Calculated elastic constant C12, longitudinal speed of sound and maximum zone-centre phonon frequency without LO shift, crystals of space group R3m

The table lists the elastic constant C12, longitudinal speed of sound and maximum zone-centre phonon frequency without LO shift of 11 crystals of space group R3m. All values were calculated with PBEsol in the unnamed code.

| crystal | C12 (GPa) | longitudinal speed of sound (km/s) | max. phonon at Γ, no LO shift (cm⁻¹) |
|---|---|---|---|
| Ta2GaC | 114.3 | 5.391 | 678.06 |
| YSc2In2N5 | 112.8 | 7.171 | 600.33 |
| Ti7NbC4 | 96.4 | 6.976 | 727.90 |
| Al3InBAs5 | 49.1 | 5.263 | 610.20 |
| Si9Ge5 | 47.3 | 6.817 | 488.32 |
| GaIn4P5 | 45.1 | 4.966 | 357.26 |
| ZnSnAsP | 45.1 | 4.540 | 319.95 |
| CdPbTeSe | 40.3 | 3.274 | 130.99 |
| MgInAsSe | 38.5 | 4.173 | 279.65 |
| Cd3Hg2Te5 | 32.4 | 3.008 | 153.56 |
| Mg2Cd2HgTe5 | 31.1 | 3.220 | 268.63 |

The maximum zone-centre phonon frequency without LO shift ranged from 130.99 cm⁻¹ for CdPbTeSe to 727.90 cm⁻¹ for Ti7NbC4. A higher maximum zone-centre phonon frequency without LO shift tended to go with a higher elastic constant C12 in this table. Mg2Cd2HgTe5 and CdPbTeSe did not fit this. The maximum zone-centre phonon frequency without LO shift of Mg2Cd2HgTe5 was higher (268.63 cm⁻¹ against 130.99 cm⁻¹), but its elastic constant C12, 31.1 GPa, was lower than the 40.3 GPa of CdPbTeSe. With almost equal maximum zone-centre phonon frequencies without LO shift, 600.33 cm⁻¹ for YSc2In2N5 and 610.20 cm⁻¹ for Al3InBAs5, the two crystals still differed clearly in elastic constant C12: 112.8 GPa against 49.1 GPa.